For 15 crystals with the cubic perovskite structure, the following table gives the band gaps as calculated with mBJ in VASP. For the structures, we rely on a prior relaxation with r2SCAN. The mean atomic mass is given by the formula and is not a calculated result.

```
crystal  band gap (eV)  mean atomic mass (u)
KZnF3            6.813                  32.3
RbZnF3           6.733                  41.6
ZnAgF3           4.415                  46.0
BaZrO3           4.127                  55.3
CsCdCl3          3.801                  70.3
YScO3            3.249                  36.4
CaTiO3           2.977                  27.2
LaScO3           2.915                  46.4
SrTiO3           2.869                  36.7
CsHgF3           2.859                  78.1
NaNbO3           2.526                  32.8
KNbO3            2.323                  36.0
PbTiO3           2.147                  60.6
CaMnO3           1.569                  28.6
CsSnI3           0.722                 126.5
```

KZnF3 has the largest band gap in the table, 6.813 eV, and CsSnI3 has the smallest, 0.722 eV. The table shows no clear relation between the mean atomic mass and the band gap.